Calculated density, shear modulus and bulk modulus (method MACE-MPA-0, code MACE 0.3.16) are tabulated for 10 crystals that contain iron.

| crystal | density (g/cm³) | shear modulus (GPa) | bulk modulus (GPa) |
|---|---|---|---|
| Fe3Pt2 (Immm) | 13.5 | 68.93 | 206 |
| Fe5Ni4Pt3 (Pm) | 11.9 | 80.40 | 190 |
| Fe2Ni9Pt (P4/mmm) | 10.0 | 97.27 | 212 |
| MnFe2Co2Ni7 (P-4m2) | 8.5 | 99.99 | 192 |
| FeNi2 (Cmcm) | 8.5 | 88.94 | 193 |
| Fe3CoNi2Sn6 (Cmmm) | 8.3 | 56.31 | 110 |
| MnFeBi2O6 (R-3) | 8.2 | 45.63 | 105 |
| Fe3C2 (Pnma) | 7.9 | 105.32 | 159 |
| Ti3Fe3Sn2 (P-6m2) | 7.0 | 24.75 | 91 |
| SrFe2SnO6 (P4/mmm) | 5.7 | 67.46 | 164 |

In the table, SrFe2SnO6 has the lowest density, 5.7 g/cm³, and Fe3Pt2 the highest, 13.5 g/cm³. Where the bulk modulus is higher, the density is usually higher too. The trend does not hold for SrFe2SnO6 compared with MnFeBi2O6. With a bulk modulus of 164 GPa against 105 GPa, SrFe2SnO6 still has the lower density, 5.7 g/cm³ against 8.2 g/cm³. Crystals that contain platinum, 3 in total, average 11.8 g/cm³ in density. The remaining crystals average 7.7 g/cm³.